Listed below are 14 films that contain silicon with their electron affinity, band gap and ionisation energy, as obtained from PBE calculations in GPAW 26.7.0. Relaxed structures from PBEsol served as input for the calculations reported here.

| crystal | crystal structure | film | electron affinity (eV) | band gap (eV) | ionisation energy (eV) |
|---|---|---|---|---|---|
| TiPdSi(110) | half-Heusler | 10.3 Å | 3.973 | 0.16 | 4.14 |
| Si5C(100) | I-4m2 | 3.6 Å, H-capped | 3.274 | 1.00 | 4.27 |
| Si3SeO5(110) | – | 11 Å, Se at the surface | 3.412 | 2.74 | 6.15 |
| Si5Ge(100) | I-4m2 | 3.9 Å, H-capped | 2.796 | 2.19 | 4.99 |
| SiTe2(110) | I-42d | 6.7 Å | 3.797 | 1.04 | 4.84 |
| Si15Sb2N18(0001) | – | 7 Å, Sb at the surface | 3.474 | 1.53 | 5.01 |
| SnSiO4(100) | P-42_1m | 4.5 Å | 5.112 | 2.66 | 7.77 |
| LaTaSi2O8(100) | I-4m2 | 3.4 Å | 4.814 | 1.85 | 6.67 |
| Y2HfSiO7(010) | Cm | 9.2 Å | 1.747 | 3.92 | 5.66 |
| SiO2(001) | rutile | 8.1 Å | 4.155 | 2.61 | 6.76 |
| Si5Sn(11-20) | P3m1 | 7.9 Å, H-capped | 3.349 | 1.26 | 4.60 |
| SiGeO4(100) | P2_1 | 4.4 Å | 3.667 | 4.38 | 8.05 |
| Si2GeSn(11-20) | P3m1 | 8.1 Å, H-capped | 3.200 | 1.45 | 4.65 |
| Si2CN4(100) | Aea2 | 11.0 Å | 2.703 | 3.68 | 6.39 |

At the upper end of the range of ionisation energy lies SiGeO4(100) with 8.05 eV. At the lower end lies TiPdSi(110) with 4.14 eV. In general, a larger band gap goes with a higher ionisation energy in this table, although the relation does not hold for every pair. Against this tendency, the ionisation energy of Y2HfSiO7(010) (5.66 eV) is lower than that of SiO2(001) (6.76 eV), even though the band gap of Y2HfSiO7(010) (3.92 eV) is larger than that of SiO2(001) (2.61 eV). Averaged over the 6 crystals that contain oxygen, the ionisation energy is 6.84 eV. For the other crystals the average is 4.86 eV.